Calculated values: density of states near the Fermi level and mean nearest-neighbour distance of films with (110) faces

Listed here are the density of states near the Fermi level and mean nearest-neighbour distance of 18 films with (110) faces. Each value was computed with r2SCAN in VASP.

| crystal | crystal structure | film | DOS within 0.2 eV of the Fermi level (states/eV per atom) | mean nearest-neighbour distance (Å) |
|---|---|---|---|---|
| MgTaN2(110) | P4/mmm | 10.9 Å | 0.165 | 2.11 |
| Al2NiRh(110) | P4/mmm | 6.2 Å | 0.454 | 2.48 |
| TaO2(110) | I4_1/amd | 5.7 Å | 0.360 | 1.91 |
| V2RuMo(110) | Heusler | 4.2 Å | 0.991 | 2.44 |
| Mo(110) | bcc | 11.1 Å | 0.724 | 2.66 |
| MgGaNi2(110) | Heusler | 6.2 Å | 0.559 | 2.46 |
| ZnCdPt2(110) | P4/mmm | 8.2 Å | 0.323 | 2.66 |
| W6C5(110) | C2/m | 4.4 Å | 0.472 | 2.02 |
| ReMoTe2S2(110) | Imm2 | 5.0 Å | 0.356 | 2.47 |
| NbO(110) | Pm-3m | 6.9 Å | 0.691 | 1.99 |
| W3Mo4(110) | C2/m | 8.6 Å | 0.770 | 2.61 |
| Li2InNi(110) | F-43m | 10.8 Å | 0.453 | 2.58 |
| Li2GaAu(110) | F-43m | 8.7 Å | 0.267 | 2.60 |
| InNi(110) | CsCl type | 6.6 Å | 0.615 | 2.64 |
| HfTiCN(110) | P4/mmm | 6.6 Å | 0.288 | 2.16 |
| ZrTiN2(110) | P4/mmm | 8.8 Å | 0.428 | 2.11 |
| HfRu(110) | CsCl type | 18.1 Å | 0.406 | 2.74 |
| NiW(110) | P4/mmm | 3.7 Å | 1.238 | 2.45 |

Sorting these crystals by density of states near the Fermi level gives no clear order in mean nearest-neighbour distance. At 2.74 Å, the mean nearest-neighbour distance of HfRu(110) is the largest here. The mean nearest-neighbour distance of TaO2(110), 1.91 Å, is the smallest. TaO2(110) and ReMoTe2S2(110) have nearly the same density of states near the Fermi level, 0.360 states/eV per atom and 0.356 states/eV per atom. Their mean nearest-neighbour distance differs clearly, 1.91 Å against 2.47 Å.